Computed elastic constant C13, formation energy and elastic constant C33 of crystals of four elements

I calculated the elastic constant C13, formation energy and elastic constant C33 of 8 crystals of four elements with PET-OMAD-S in UPET 0.3.1, and the results are in the table below.

| crystal | structure | C13 (GPa) | formation energy (eV/atom) | C33 (GPa) |
|---|---|---|---|---|
| GaB3As2N2 | P3m1 | 63 | -0.05 | 453.43 |
| Ba2Ag2CS | P-6m2 | 33 | -0.08 | 68.37 |
| AlGaInSb3 | P3m1 | 26 | -0.09 | 93.71 |
| ZrSiGeC | P3m1 | 37 | -0.11 | 163.90 |
| Ga3InB2N6 | P3m1 | 104 | -0.32 | 516.95 |
| TaNbWC3 | I4mm | 158 | -0.37 | 589.39 |
| Al2GaSbN4 | P-42m | 140 | -0.46 | 197.73 |
| TaWMoP3 | P-6 | 187 | -0.77 | 428.14 |

The formation energy ranges from -0.77 eV/atom for TaWMoP3 to -0.05 eV/atom for GaB3As2N2. There is a general tendency for the formation energy to fall as the elastic constant C13 rises, though not in every case. This does not hold for GaB3As2N2 and AlGaInSb3. Although GaB3As2N2 has a higher elastic constant C13, 63 GPa against 26 GPa, its formation energy of -0.05 eV/atom is higher than the -0.09 eV/atom of AlGaInSb3.